Listed here are 13 films that contain oxygen with their ionisation energy, electron affinity and minimum direct gap. All values were calculated with PBE in VASP. With PBEsol, the crystal structures had been relaxed prior to the calculations reported here.

```
crystal         crystal structure    film  ionisation energy (eV)  electron affinity (eV)  minimum direct gap (eV)
ZrSiO4(001)                I4_1/a  10.5 Å                    7.40                   3.215                    4.295
Sc2Si2O7(110)                C2/m   5.1 Å                    6.98                   3.227                    3.790
ZrTiO4(001)                I4_1/a  10.4 Å                    7.35                   4.323                    3.145
NaNbO3(11-20)                 R3c   8.2 Å                    7.07                   4.247                    2.894
LaGaO3(100)                  Pnma   8.3 Å                    5.98                   3.288                    2.720
HfSO(001)                   P2_13   8.4 Å                    5.08                   2.892                    2.338
Mg2CdO3(110)               I4/mmm   4.4 Å                    4.57                   3.154                    2.196
Li2AlGaO4(010)               C2/m   4.3 Å                    5.32                   3.287                    2.028
GeO2(100)                    Pbcn   8.7 Å                    8.38                   6.581                    1.947
TiO2(001)                I4_1/amd   9.6 Å                    6.18                   4.721                    1.818
SnSiO4(010)                  Cmmm  16.1 Å                    7.09                   5.600                    1.574
TiSiO4(100)                  Cmmm  15.6 Å                    7.47                   6.520                    0.952
CsRbO2(100)                  Imm2   6.3 Å                    1.93                   1.308                    0.617
```

The ionisation energy ranges from 1.93 eV for CsRbO2(100) to 8.38 eV for GeO2(100). Crystals with a higher ionisation energy mostly have a larger electron affinity as well. This does not hold for ZrSiO4(001) and TiO2(001). The ionisation energy of ZrSiO4(001) is higher (7.40 eV against 6.18 eV), while its electron affinity is smaller (3.215 eV against 4.721 eV). Split by whether they contain silicon, the crystals give mean values of ionisation energy of 7.24 eV for the 4 that do and 5.76 eV for those that do not.